The data set contains 10 point defects in crystals that contain nitrogen. For each, the change in volume per atom and distance to the site's neighbours were calculated with AM05, using SIESTA.

```
crystal    crystal structure                      defect  change in volume (%)  mean distance to neighbours (Å)
Si3N4                  Fd-3m                    16.7% Sb                 11.47                            2.001
HgGeN2                  P3m1                      25% Li                 -5.83                            2.007
GeN2                    Pa-3  As-doped, cell of 24 atoms                  2.72                            2.109
Al3PN2                  P3m1                    8.33% Cd                  0.10                            2.163
Ti4V3MoN4               Pmm2                       25% S                 10.13                            2.178
AlN                 wurtzite   P-doped, cell of 36 atoms                  4.16                            2.207
ZrMoN2                 P-6m2                      25% Hf                 -0.38                            2.259
InN              zinc blende                     12.5% S                  7.63                            2.491
ZrHfTiN3                P3m1                     16.7% S                  7.87                            2.629
Ba3AsN                 Pm-3m                    12.5% Te                  0.72                            3.918
```

Si3N4 with 16.7% Sb shows the largest change in volume per atom in the set, 11.47 %, while HgGeN2 with 25% Li shows the smallest, -5.83 %. No systematic connection between the change in volume per atom and the distance to the site's neighbours is apparent in these data.